Calculated formation energy and minimum direct gap for crystals that contain bromine

The table lists the formation energy and minimum direct gap of 8 crystals that contain bromine. All values were calculated with PBEsol in VASP.

```
crystal    structure  formation energy (eV/atom)  minimum direct gap (eV)
Cs3BrCl2        Immm                      −1.971                    4.495
CdBiBrO2      P2_1/m                      −1.213                    2.773
La3Se4Br        C2/m                      −1.887                    0.715
CaBrCl          P2/m                      −2.308                    4.718
CuBr        wurtzite                      −0.337                    0.474
CsPbBr2Cl     P4/mmm                      −1.443                    1.482
K2AgBr3        P-3m1                      −1.335                    2.391
Y2Br3N          Ibam                      −1.979                    2.848
```

A tendency is seen between minimum direct gap and formation energy. Where the minimum direct gap is larger, the formation energy is mostly lower. One exception is CdBiBrO2 compared with La3Se4Br: CdBiBrO2 has the larger minimum direct gap of the two (2.773 eV against 0.715 eV), yet its formation energy is higher (−1.213 eV/atom against −1.887 eV/atom).